Table of band gaps for crystals of space group Pnma

The band gaps below were calculated for 8 crystals of space group Pnma with r2SCAN+rVV10, using VASP. All crystal structures had been relaxed with another method, PBEsol, before these runs. Unlike the other columns, the mean atomic mass is taken from the formula.

```
crystal  mean atomic mass (u)  band gap (eV)
TiCoSi                   45.0            0.0
LaScO3                   46.4            4.6
YbH2                     58.4            3.2
SrSnS3                   60.5            1.0
SrHfO3                   62.8            4.8
BaCl2                    69.4            5.5
YNi                      73.8            0.0
BiSbSe3                 113.5            1.0
```

In this table, mean atomic mass and band gap show no clear relation.